## Crystals of two elements: formation energy, elastic constant C44, Poisson's ratio and Grüneisen parameter

For this exercise, 13 crystals of two elements were calculated with PET-OMAD-S in UPET 0.3.1, and the table gives their formation energy, elastic constant C44, Poisson's ratio and Grüneisen parameter.

<table>
<tr><th>crystal</th><th>formation energy (eV/atom)</th><th>C44 (GPa)</th><th>Poisson's ratio</th><th>Grüneisen parameter at 300 K</th></tr>
<tr><td>PdGe2 (fluorite)</td><td>-0.276</td><td>4.41</td><td>0.4682</td><td>2.16</td></tr>
<tr><td>Al3Ag (I4/mmm)</td><td>0.029</td><td>22.16</td><td>0.3589</td><td>2.78</td></tr>
<tr><td>V3Sn (Pm-3n)</td><td>-0.108</td><td>33.89</td><td>0.3820</td><td>1.90</td></tr>
<tr><td>CaAl2 (cubic Laves)</td><td>-0.335</td><td>36.07</td><td>0.2258</td><td>0.94</td></tr>
<tr><td>LuHg (CsCl type)</td><td>-0.572</td><td>37.54</td><td>0.3321</td><td>2.19</td></tr>
<tr><td>TiAg (P4/nmm)</td><td>-0.070</td><td>59.89</td><td>0.3673</td><td>1.94</td></tr>
<tr><td>ZrAu2 (I4/mmm)</td><td>-0.642</td><td>63.53</td><td>0.3825</td><td>2.44</td></tr>
<tr><td>ScAl3 (Cu3Au type)</td><td>-0.469</td><td>65.93</td><td>0.2000</td><td>1.69</td></tr>
<tr><td>Cu3Au (Cu3Au type)</td><td>-0.047</td><td>66.40</td><td>0.3552</td><td>2.53</td></tr>
<tr><td>HfZn3 (Cu3Au type)</td><td>-0.193</td><td>75.53</td><td>0.2218</td><td>0.81</td></tr>
<tr><td>NbSi2 (P6_422)</td><td>-0.657</td><td>112.20</td><td>0.2038</td><td>1.57</td></tr>
<tr><td>SiC (wurtzite)</td><td>-0.268</td><td>155.57</td><td>0.1611</td><td>0.73</td></tr>
<tr><td>Ta3B2 (P4/mbm)</td><td>-0.725</td><td>179.67</td><td>0.2280</td><td>1.59</td></tr>
</table>

- In this set, no crystal has a Grüneisen parameter above that of Al3Ag (2.78), and none has one below that of SiC (0.73).
- On the whole, a higher Poisson's ratio goes with a larger Grüneisen parameter in this table.
- A case that runs against it is PdGe2, whose Poisson's ratio of 0.4682 exceeds the 0.3589 of Al3Ag, while its Grüneisen parameter of 2.16 is smaller than the value for Al3Ag, 2.78.
- The trend also fails for V3Sn and LuHg: V3Sn has the higher Poisson's ratio of the two (0.3820 against 0.3321), but its Grüneisen parameter is smaller, 1.90 compared with 2.19 for LuHg.